Electron affinity, ionisation energy and band gap of films that contain zinc from calculation

Below are 7 films that contain zinc. Their electron affinity, ionisation energy and band gap come from PBE+D3(BJ) calculations carried out in VASP. The geometries come from an earlier relaxation with PBE.

| crystal | crystal structure | film | electron affinity (eV) | ionisation energy (eV) | band gap (eV) |
|---|---|---|---|---|---|
| ZnAlInO4(11-20) | R3m | 8.2 Å | 4.4 | 6.1 | 1.6 |
| ZnIn2Se4(101) | I-42m | 5.2 Å | 4.8 | 6.2 | 1.4 |
| ZnO(10-10) | wurtzite | 5.7 Å | 4.5 | 5.8 | 1.3 |
| CdZnS2(11-20) | R3m | 8.0 Å | 4.1 | 6.0 | 2.0 |
| Ca2Zn3SnSb4(10-11) | – | 14 Å, Sn at the surface | 3.3 | 3.7 | 0.4 |
| MgZnO2(11-20) | R-3m | 6.1 Å | 3.9 | 4.9 | 1.0 |
| Zn3TeSeS(010) | Cm | 6.1 Å | 3.6 | 5.6 | 2.0 |

Among these crystals, Ca2Zn3SnSb4(10-11) has the lowest ionisation energy, 3.7 eV, while that of ZnIn2Se4(101) is highest, 6.2 eV. The ionisation energy and the electron affinity tend to rise together: a higher ionisation energy usually means a larger electron affinity. For ZnAlInO4(11-20) and ZnO(10-10), the ionisation energy is 6.1 eV and 5.8 eV, and the electron affinity is 4.4 eV and 4.5 eV. Here the crystal with the higher ionisation energy has the smaller electron affinity, against the tendency.